Calculated minimum direct gap and volume per atom of crystals that contain lutetium

Consider the following 10 crystals that contain lutetium. Their minimum direct gap and volume per atom were calculated using the unnamed plane-wave code at the r2SCAN level, and the results are given in the table. The mean atomic mass listed here is fixed by the formula and is not part of the computed data.

| crystal | structure | mean atomic mass (u) | minimum direct gap (eV) | volume per atom (Å³) |
|---|---|---|---|---|
| LaLuS3 | Pnma | 82.01 | 2.627 | 24.357 |
| LuNiSb | half-Heusler | 118.47 | 1.354 | 20.097 |
| LuAuO2 | P6_3/mmc | 100.98 | 2.966 | 15.619 |
| LaLuY2O6 | P3m1 | 58.77 | 4.590 | 14.036 |
| LuScO3 | R-3c | 53.58 | 3.553 | 13.310 |
| LaLuSc2O6 | I-42m | 49.98 | 3.928 | 12.608 |
| LuScO3 | I4/mcm | 53.58 | 3.543 | 12.082 |
| LuAlIn2O6 | R3 | 52.76 | 3.251 | 11.676 |
| LuPO4 | I4_1/amd | 44.99 | 6.872 | 11.458 |
| LuAlO3 | R-3c | 49.99 | 6.039 | 9.869 |

The minimum direct gap and the mean atomic mass broadly move in opposite directions: the crystals with a larger minimum direct gap are, for the most part, those with a lower mean atomic mass. Compare LaLuY2O6 with LuAlIn2O6. The minimum direct gap of LaLuY2O6 is larger (4.590 eV against 3.251 eV), while its mean atomic mass is higher (58.77 u against 52.76 u).